This table collects calculated minimum direct gaps for 8 crystals that contain phosphorus, obtained with PBEsol in ABINIT. The mean atomic mass is not a calculated result but follows from the formula.

```
crystal          mean atomic mass (u)  minimum direct gap (eV)
BPO4 (I-4)                         18                     7.59
AlGa4P5 (R3m)                      46                     1.74
Al2GaP3 (Cc)                       36                     1.81
Ga5InAs4P2 (Pm)                    69                     0.51
LaPO4 (P6_222)                     39                     5.17
Ga5InP6 (R3)                       54                     1.17
Ga4AsP3 (R3m)                      56                     1.21
AlGa2P3 (Cm)                       43                     1.45
```

Of all entries, BPO4 has the largest minimum direct gap, 7.59 eV, and Ga5InAs4P2 the smallest, 0.51 eV. As a tendency, minimum direct gap and mean atomic mass move in opposite directions across these crystals. The tendency does not hold for AlGa4P5 and AlGa2P3. With 1.74 eV against 1.45 eV, AlGa4P5 leads in minimum direct gap, while its mean atomic mass of 46 u is higher than the 43 u of AlGa2P3.